Point defects in crystals that contain hafnium: change in volume per atom and distance to the site's neighbours

The values in the following table are the change in volume per atom and distance to the site's neighbours of 6 point defects in crystals that contain hafnium. I obtained them from PBE+D3(BJ) calculations carried out in GPAW.

```
crystal    crystal structure                                                              defect  change in volume (%)  mean distance to neighbours (Å)
ZrHfTeSe3                 Pm                                          Nb-doped, cell of 24 atoms                −2.397                            2.650
ZrHf2Se6               P-3m1                                                             4.17% P                −1.152                            2.555
ZrHfSe2S2               P3m1  As-doped, +1% biaxial strain in the (0001) plane, cell of 24 atoms                −0.696                            2.660
Hf3Se2S4               P-3m1                                                              25% As                −0.439                            2.792
HfSnSe2S2               P3m1                                                            12.5% Sb                 0.321                            2.951
HfSe2              CdI2 type                                          Sn-doped, cell of 27 atoms                 0.770                            2.726
```

A larger distance to the site's neighbours mostly goes with a larger change in volume per atom in this table. Nb-doped ZrHfTeSe3 has a larger distance to the site's neighbours than ZrHf2Se6 with 4.17% P (2.650 Å against 2.555 Å), yet its change in volume per atom is smaller: −2.397 % against −1.152 %. The largest distance to the site's neighbours in the table belongs to HfSnSe2S2 with 12.5% Sb (2.951 Å), the smallest to ZrHf2Se6 with 4.17% P (2.555 Å). Taking only the 3 crystals that contain zirconium, I get a mean distance to the site's neighbours of 2.622 Å. For the rest the mean is 2.823 Å. With distances to the site's neighbours of 2.650 Å and 2.660 Å, Nb-doped ZrHfTeSe3 and As-doped ZrHfSe2S2 are almost alike in this respect. Their changes in volume per atom, −2.397 % and −0.696 %, are not.